Table of volume per atom, formation energy, density and density of states near the Fermi level: crystals that contain palladium

The table below lists the volume per atom, formation energy, density and density of states near the Fermi level of 9 crystals that contain palladium. I calculated all values with PBEsol in the unnamed plane-wave code.

```
crystal,volume per atom (Å³),formation energy (eV/atom),density (g/cm³),DOS within 0.2 eV of the Fermi level (states/eV per atom)
Na2PdH2 (I4/mmm),14.0,-0.2580,3.674,0.086
Rb2AgPdF6 (Fm-3m),16.1,-1.8847,5.139,0.372
Cs2AgPdF6 (Fm-3m),16.9,-1.8983,5.841,0.385
Co2Pd2SiGe (P-6m2),12.7,-0.2335,9.433,0.733
Co3Ni3Pd (R3m),11.1,0.0673,9.781,1.139
InCuPd2 (P3m1),15.5,-0.0132,10.488,0.475
Ni6PdPt (P4/mmm),11.6,-0.0151,11.690,1.577
Ag3AuPd3Sb (Pmmm),16.3,-0.1970,12.236,0.336
Pd2Ir7 (P-31m),14.1,0.0838,20.345,1.170
```

I find the highest density for Pd2Ir7 (20.345 g/cm³) and the lowest for Na2PdH2 (3.674 g/cm³). Crystals with a higher formation energy mostly have a higher density as well. The tendency does not hold for Co3Ni3Pd and Ag3AuPd3Sb: although the formation energy of Co3Ni3Pd (0.0673 eV/atom) is higher than that of Ag3AuPd3Sb (-0.1970 eV/atom), the density of Co3Ni3Pd (9.781 g/cm³) is lower than that of Ag3AuPd3Sb (12.236 g/cm³). Comparing Na2PdH2 with Cs2AgPdF6 gives another exception: although Na2PdH2 has the higher formation energy, -0.2580 eV/atom against -1.8983 eV/atom, its density (3.674 g/cm³) is lower than that of Cs2AgPdF6 (5.841 g/cm³).